For 16 crystals of space group Imm2 that contain phosphorus, the formation energy and transverse speed of sound were obtained from MACE-MPA-0 calculations in MACE 0.3.16 and are collected in the following table.

| crystal | formation energy (eV/atom) | transverse speed of sound (km/s) |
|---|---|---|
| TaVP2 | -0.8311 | 3.9 |
| VCrP2 | -0.6243 | 4.4 |
| Al4GaP5 | -0.5912 | 4.0 |
| Al3AsP2 | -0.5848 | 3.9 |
| Al3As2P | -0.5356 | 3.5 |
| Al3SbP2 | -0.4405 | 3.5 |
| AlGaInP3 | -0.4158 | 3.3 |
| Ga5As3P2 | -0.3870 | 2.9 |
| Al3In2As4P | -0.3863 | 2.6 |
| Ga3As2P | -0.3839 | 2.9 |
| Ga3SbP2 | -0.3198 | 2.8 |
| AlGaBP3 | -0.2708 | 3.7 |
| In5As4P | -0.2448 | 2.1 |
| In3SbP2 | -0.1769 | 2.1 |
| In4BAsP4 | -0.0270 | 2.2 |
| B3SbP2 | -0.0250 | 3.8 |

The formation energy ranges from -0.8311 eV/atom for TaVP2 to -0.0250 eV/atom for B3SbP2. A higher formation energy is generally accompanied by a lower transverse speed of sound, although the trend is not strict. An exception is found for B3SbP2 and Al3In2As4P. The formation energy of B3SbP2 is higher (-0.0250 eV/atom against -0.3863 eV/atom), yet its transverse speed of sound is higher (3.8 km/s against 2.6 km/s).